Properties of crystals that contain selenium: density, mean nearest-neighbour distance and minimum direct gap

The table lists the density, mean nearest-neighbour distance and minimum direct gap of 6 crystals that contain selenium, as calculated with TPSS in VASP. No calculation is involved in the mean atomic mass, which is fixed by the formula.

| crystal | structure | density (g/cm³) | mean nearest-neighbour distance (Å) | minimum direct gap (eV) | mean atomic mass (u) |
|---|---|---|---|---|---|
| SrSe | rock salt | 4.45 | 3.1450 | 2.89 | 83 |
| Pb3SeS2 | I4/mmm | 7.67 | 2.9805 | 0.40 | 127 |
| CdSe | wurtzite | 5.34 | 2.6827 | 0.77 | 96 |
| Mg3SeS2 | I4/mmm | 3.19 | 2.5973 | 3.04 | 36 |
| MgZn2Se3 | P3m1 | 4.47 | 2.4860 | 1.65 | 65 |
| ZnSe | zinc blende | 5.22 | 2.4615 | 1.46 | 72 |

At the top of the range in minimum direct gap stands Mg3SeS2 with 3.04 eV. At the bottom stands Pb3SeS2 with 0.40 eV. The order of the crystals by minimum direct gap is the exact reverse of their order by density.